**Calculated density, formation energy and lattice parameter a for crystals of space group I4/mcm that contain oxygen**

Here are density, formation energy and lattice parameter a for 10 crystals of space group I4/mcm that contain oxygen. None of these are measured. They were calculated with SevenNet-0+D3(BJ) in SevenNet 0.13.0. The mean atomic mass is not a calculated result. It follows from the formula.

```
crystal  density (g/cm³)  mean atomic mass (u)  formation energy (eV/atom)   a (Å)
LaScO3             5.862                  46.4                       −3.62  5.6743
LaLuO3             8.381                  72.4                       −3.57  5.8400
SrHfO3             7.626                  62.8                       −3.52  5.7409
LaAlO3             6.528                  42.8                       −3.46  5.3458
YAlO3              5.375                  32.8                       −3.42  5.2099
LuAlO3             8.486                  50.0                       −3.42  5.1593
SrTiO3             5.079                  36.7                       −3.28  5.5254
ScAlO3             4.178                  24.0                       −3.22  5.1460
SrSnO3             6.261                  50.9                       −2.39  5.6982
AlInO3             6.170                  38.0                       −2.22  5.3407
```

As a rule, a larger lattice parameter a comes with a higher mean atomic mass. The rule is not strict. The tendency does not hold for SrTiO3 and LuAlO3. The lattice parameter a is 5.5254 Å for SrTiO3 and 5.1593 Å for LuAlO3. The mean atomic mass is 36.7 u for SrTiO3 and 50.0 u for LuAlO3, so lower for SrTiO3. The mean lattice parameter a is 5.2403 Å for the 5 crystals that contain aluminium, and 5.6958 Å for the others. The lattice parameter a ranges from 5.1460 Å for ScAlO3 to 5.8400 Å for LaLuO3. Now a series with one element going down a group: ScAlO3 5.1460 Å, YAlO3 5.2099 Å, LaAlO3 5.3458 Å. The lattice parameter a rises at each step.